### Maximum atomic spin moment, degree of spin polarisation near the Fermi level and density of states near the Fermi level for a set of crystals of four elements

The table below lists the maximum atomic spin moment, degree of spin polarisation near the Fermi level and density of states near the Fermi level of 13 crystals of four elements, calculated with PBEsol in VASP 6.6.1. No calculation was needed for the mean atomic mass, which is given by the formula.

| crystal | structure | max. spin moment of an atom (μB) | degree of spin polarisation (%) | mean atomic mass (u) | DOS within 0.2 eV of the Fermi level (states/eV per atom) |
|---|---|---|---|---|---|
| ScFe2BiO6 | C2/m | 1.8 | 50 | 46.16 | 0.55 |
| MnHgSeS | P3m1 | 4.2 | 37 | 91.64 | 0.08 |
| SrCdRuO4 | I4mm | 0.1 | 8 | 52.16 | 0.45 |
| MnFeCoNi5 | Pmmm | 3.1 | 16 | 57.90 | 0.81 |
| MnFeNiPt | R3m | 3.2 | 4 | 91.14 | 1.02 |
| GaCo2Pt2Ge | P-6m2 | 1.2 | 49 | 108.40 | 0.98 |
| TiNiBi2Te6 | R3 | 0.6 | 11 | 129.01 | 0.61 |
| Sr2NiMoSe6 | Fm-3m | 0.8 | 18 | 80.37 | 0.81 |
| Mn3In2Re3C2 | P4mm | 2.2 | 1 | 97.71 | 0.96 |
| MnZnNiRh | Pmmm | 3.4 | 45 | 70.48 | 0.47 |
| NbFeCo3Cu3 | P-4m2 | 2.8 | 64 | 64.52 | 0.60 |
| NaCoTeO | R3m | 1.6 | 51 | 56.38 | 0.69 |
| Ba2TiReO6 | Fm-3m | 0.3 | 11 | 60.47 | 0.45 |

MnHgSeS has the largest maximum atomic spin moment in the table, 4.2 μB, and SrCdRuO4 the smallest, 0.1 μB. No clear tendency links the degree of spin polarisation near the Fermi level to the maximum atomic spin moment in this table. Averaged over the 5 crystals that contain manganese, the maximum atomic spin moment is 3.2 μB. For the rest it is 1.1 μB.